The table holds calculated elastic constant C33, lattice parameter a and elastic constant C44. It covers 6 crystals of space group P4/nmm that contain selenium. The calculations used PET-OMat-S in UPET.

| crystal | C33 (GPa) | a (Å) | C44 (GPa) |
|---|---|---|---|
| NaCuSe | 61 | 4.09 | 20.3 |
| NaAgSe | 60 | 4.28 | 15.1 |
| KLiSe | 35 | 4.53 | 13.7 |
| RbLiSe | 30 | 4.64 | 12.0 |
| NaAuSe | 56 | 4.22 | 10.8 |
| InAgSe2 | 79 | 4.03 | 7.8 |

In most cases a higher elastic constant C33 goes with a smaller lattice parameter a. This is a tendency, not a law. An exception: NaAgSe has a higher elastic constant C33 than NaAuSe (60 GPa against 56 GPa). Its lattice parameter a is larger all the same (4.28 Å against 4.22 Å).